Using VASP 6.6.1 with r2SCAN, we obtained the Fermi velocity and density of states near the Fermi level of 8 crystals that contain gallium, listed below. We used structures previously relaxed at the PBEsol level. We list the mean atomic mass for reference. It follows from the formula.

| crystal | mean Fermi velocity (×10⁵ m/s) | mean atomic mass (u) | DOS within 0.2 eV of the Fermi level (states/eV per atom) |
|---|---|---|---|
| Ti2GaRh (Pmmm) | 3.0 | 67.1 | 0.915 |
| ScNbGa2 (Pmm2) | 3.3 | 69.3 | 0.630 |
| NbGaNi2 (Heusler) | 3.6 | 70.0 | 0.556 |
| Ti2AlGa (Cmmm) | 3.7 | 48.1 | 0.719 |
| TbZn2Ga (Heusler) | 4.2 | 89.9 | 0.440 |
| MnGaNi2 (Heusler) | 4.4 | 60.5 | 0.677 |
| LiGa2Ru (Heusler) | 7.4 | 61.9 | 0.395 |
| HfGaAu2 (Heusler) | 8.7 | 160.5 | 0.306 |

HfGaAu2 shows the highest Fermi velocity in the table, at 8.7 ×10⁵ m/s, while Ti2GaRh shows the lowest, at 3.0 ×10⁵ m/s. As a general tendency, the Fermi velocity is lower in crystals whose density of states near the Fermi level is higher. Compare Ti2AlGa and ScNbGa2: the density of states near the Fermi level is higher for Ti2AlGa (0.719 states/eV per atom against 0.630 states/eV per atom), while the Fermi velocity of Ti2AlGa is higher (3.7 ×10⁵ m/s against 3.3 ×10⁵ m/s). We see the same departure for MnGaNi2 compared with NbGaNi2. The density of states near the Fermi level is higher for MnGaNi2 (0.677 states/eV per atom against 0.556 states/eV per atom), yet the Fermi velocity is higher for MnGaNi2 (4.4 ×10⁵ m/s against 3.6 ×10⁵ m/s).